### Surface energy and work function across a set of films with (010) faces

Each row of the table is one of 9 films with (010) faces. The columns hold surface energy and work function. These were obtained from calculations with PBEsol in GPAW.

| crystal | crystal structure | film | surface energy (J/m²) | work function (eV) |
|---|---|---|---|---|
| NiRuGe2(010) | Pmc2_1 | 18.5 Å | 2.734 | 4.4 |
| TaWSi4(010) | Cmmm | 12.0 Å | 2.477 | 4.4 |
| Al4Co3(010) | Cm | 4.1 Å | 2.404 | 4.3 |
| ScVSi2(010) | Pmc2_1 | 5.0 Å | 1.992 | 3.8 |
| Al3Ir(010) | C2/m | 4.4 Å | 1.812 | 4.6 |
| NiGe(010) | Pnma | 5.1 Å | 1.692 | 4.6 |
| Al5CoNi(010) | Cm | 4.2 Å | 1.534 | 4.3 |
| TiAl6Ni(010) | C2/m | 7.8 Å | 1.466 | 4.3 |
| MgFeF4(010) | Cmmm | 10.3 Å | 0.611 | 4.5 |

The surface energy does not follow the work function in any clear way here.